### The transverse speed of sound and minimum optical phonon frequency of crystals that contain lanthanum

Using MACE 0.3.16 at the MACE-MPA-0+D3(BJ) level, we obtain the transverse speed of sound and minimum optical phonon frequency for 12 crystals that contain lanthanum. The table below summarizes them.

```json
[
  {"crystal": "LaScIn2O6", "structure": "P-3m1", "transverse speed of sound (km/s)": 2.9, "min. optical phonon at Γ (cm⁻¹)": -105.1},
  {"crystal": "KLaHf2O6", "structure": "P4/mmm", "transverse speed of sound (km/s)": 3.5, "min. optical phonon at Γ (cm⁻¹)": -56.9},
  {"crystal": "KLaHf2O6", "structure": "Pmm2", "transverse speed of sound (km/s)": 3.3, "min. optical phonon at Γ (cm⁻¹)": 39.6},
  {"crystal": "CsLaTe2", "structure": "R-3m", "transverse speed of sound (km/s)": 1.7, "min. optical phonon at Γ (cm⁻¹)": 50.9},
  {"crystal": "LaYAl2O6", "structure": "Imm2", "transverse speed of sound (km/s)": 4.4, "min. optical phonon at Γ (cm⁻¹)": 58.7},
  {"crystal": "KLaC2O6", "structure": "Cm", "transverse speed of sound (km/s)": 2.3, "min. optical phonon at Γ (cm⁻¹)": 75.2},
  {"crystal": "LaYSc2O6", "structure": "P-3m1", "transverse speed of sound (km/s)": 3.6, "min. optical phonon at Γ (cm⁻¹)": 81.8},
  {"crystal": "LaNbSi2O8", "structure": "I-4m2", "transverse speed of sound (km/s)": 3.5, "min. optical phonon at Γ (cm⁻¹)": 87.4},
  {"crystal": "NaLaTe2", "structure": "R-3m", "transverse speed of sound (km/s)": 1.9, "min. optical phonon at Γ (cm⁻¹)": 88.8},
  {"crystal": "LaGaB2O6", "structure": "R3", "transverse speed of sound (km/s)": 2.6, "min. optical phonon at Γ (cm⁻¹)": 102.3},
  {"crystal": "LaYScAlO6", "structure": "R3", "transverse speed of sound (km/s)": 4.0, "min. optical phonon at Γ (cm⁻¹)": 118.8},
  {"crystal": "LaSc2GaO6", "structure": "R3", "transverse speed of sound (km/s)": 3.5, "min. optical phonon at Γ (cm⁻¹)": 119.3}
]
```

For the transverse speed of sound, LaYAl2O6 marks the upper end of the table at 4.4 km/s, and CsLaTe2 marks the lower end at 1.7 km/s. We find no clear connection between the minimum optical phonon frequency and the transverse speed of sound of these crystals. LaNbSi2O8 and NaLaTe2 have nearly the same minimum optical phonon frequency, 87.4 cm⁻¹ and 88.8 cm⁻¹, yet their transverse speed of sound differs clearly: 3.5 km/s against 1.9 km/s. For the 3 crystals that contain yttrium, the transverse speed of sound averages 4.0 km/s. The remaining crystals average 2.8 km/s.

Whenever a phonon frequency in the table is negative, it represents an imaginary frequency, and the structure in question is not stable in this form.